# Crystals that contain gallium: band gap and mean nearest-neighbour distance

For 10 crystals that contain gallium, the band gap and mean nearest-neighbour distance were calculated with r2SCAN+D3(BJ)-ATM, using the unnamed plane-wave code. The results are collected in the table that follows. Mean atomic masses follow from the chemical formulas and are therefore not computed quantities.

```json
[
  {"crystal": "GaAuF4 (Cmmm)", "band gap (eV)": 0.658, "mean nearest-neighbour distance (Å)": 1.9702, "mean atomic mass (u)": 57.1},
  {"crystal": "AlGaAsP (I2_12_12_1)", "band gap (eV)": 1.795, "mean nearest-neighbour distance (Å)": 2.3837, "mean atomic mass (u)": 50.7},
  {"crystal": "GaInO3 (Cmc2_1)", "band gap (eV)": 2.254, "mean nearest-neighbour distance (Å)": 1.9096, "mean atomic mass (u)": 46.5},
  {"crystal": "Ga2O3 (P6_3/mmc)", "band gap (eV)": 2.899, "mean nearest-neighbour distance (Å)": 1.9388, "mean atomic mass (u)": 37.5},
  {"crystal": "Ga4SbAs2P (Amm2)", "band gap (eV)": 0.233, "mean nearest-neighbour distance (Å)": 2.4256, "mean atomic mass (u)": 72.7},
  {"crystal": "Ga2SiGeO7 (Cm)", "band gap (eV)": 3.628, "mean nearest-neighbour distance (Å)": 1.7095, "mean atomic mass (u)": 32.0},
  {"crystal": "InGaZnO4 (R3m)", "band gap (eV)": 1.789, "mean nearest-neighbour distance (Å)": 1.9773, "mean atomic mass (u)": 44.8},
  {"crystal": "GaCuO2 (R-3m)", "band gap (eV)": 1.322, "mean nearest-neighbour distance (Å)": 1.8816, "mean atomic mass (u)": 41.3},
  {"crystal": "Sr2NbGaO6 (Fm-3m)", "band gap (eV)": 3.828, "mean nearest-neighbour distance (Å)": 2.1302, "mean atomic mass (u)": 43.4},
  {"crystal": "YAlGaN3 (Cc)", "band gap (eV)": 2.731, "mean nearest-neighbour distance (Å)": 1.9523, "mean atomic mass (u)": 37.9}
]
```

The largest mean nearest-neighbour distance in the table belongs to Ga4SbAs2P (2.4256 Å), the smallest to Ga2SiGeO7 (1.7095 Å). There is a general tendency for the mean atomic mass to be higher where the mean nearest-neighbour distance is larger. The trend fails for Ga2O3 against GaCuO2: Ga2O3 leads in mean nearest-neighbour distance (1.9388 Å against 1.8816 Å), but its mean atomic mass is lower (37.5 u against 41.3 u).